### Maximum gap near the Fermi level and maximum atomic spin moment of point defects in crystals that contain aluminium

This report covers 9 point defects in crystals that contain aluminium. Their maximum gap near the Fermi level and maximum atomic spin moment were obtained from LDA calculations carried out with VASP 6.6.1. The crystal structures were relaxed beforehand with PBE, a different method from the one used for these values.

```
crystal    crystal structure                                      defect  max. gap near the Fermi level (eV)  max. spin moment of an atom (μB)
Al6AsP5                 Pmm2   P vacancy (site 2 of 3), cell of 23 atoms                                 0.6                             0.056
Al2TeSe                    –           Bi-doped, sheet, cell of 48 atoms                                 1.2                             0.263
AlCl3                      –           Si-doped, sheet, cell of 32 atoms                                 2.6                             0.281
YAlO3                     R3                                     16.7% P                                 2.4                             0.309
YAl3O6                  C2/m  Al vacancy (6-fold site), cell of 29 atoms                                 4.5                             0.335
Al2O3                   R-3c                Al vacancy, cell of 39 atoms                                 5.5                             0.352
AlB2N3                Cmc2_1            N interstitial, cell of 49 atoms                                 3.3                             0.420
ScAlGa2O6                 Cm  Ga vacancy (site 2 of 2), cell of 29 atoms                                 2.7                             0.494
MnAlO3                   P-1                Al vacancy, cell of 29 atoms                                 0.4                             3.383
```

The Al vacancy in MnAlO3 has the largest maximum atomic spin moment in the table, at 3.383 μB, and the P vacancy in Al6AsP5 has the smallest maximum atomic spin moment, at 0.056 μB. Taken side by side, the maximum atomic spin moment and the maximum gap near the Fermi level of these crystals scatter without a clear pattern.